# Table of Young's modulus and volume per atom for crystals that contain silicon

For each of 8 crystals that contain silicon, the table shows the Young's modulus and volume per atom. These figures were computed with PBE, using VASP.

```json
[
  {"crystal": "SrSi2 (I4_1/amd)", "Young's modulus (GPa)": 92, "volume per atom (Å³)": 23.00},
  {"crystal": "HfPtSi (half-Heusler)", "Young's modulus (GPa)": 174, "volume per atom (Å³)": 18.88},
  {"crystal": "HfVSi2 (Pmmm)", "Young's modulus (GPa)": 150, "volume per atom (Å³)": 15.33},
  {"crystal": "Si3Ge3N8 (R-3m)", "Young's modulus (GPa)": 477, "volume per atom (Å³)": 9.32},
  {"crystal": "CoNiSiGe (Pmm2)", "Young's modulus (GPa)": 134, "volume per atom (Å³)": 12.29},
  {"crystal": "Nb3Si (Pm-3n)", "Young's modulus (GPa)": 215, "volume per atom (Å³)": 16.67},
  {"crystal": "HfSi5N8 (R-3m)", "Young's modulus (GPa)": 444, "volume per atom (Å³)": 9.35},
  {"crystal": "YbScSi2 (Amm2)", "Young's modulus (GPa)": 124, "volume per atom (Å³)": 20.50}
]
```

The volume per atom ranges from 9.32 Å³ for Si3Ge3N8 to 23.00 Å³ for SrSi2. In most pairs of crystals, the one with the higher Young's modulus has the smaller volume per atom. HfPtSi and CoNiSiGe go against this. Although HfPtSi has the higher Young's modulus of the two (174 GPa and 134 GPa), its volume per atom of 18.88 Å³ is larger than the 12.29 Å³ of CoNiSiGe.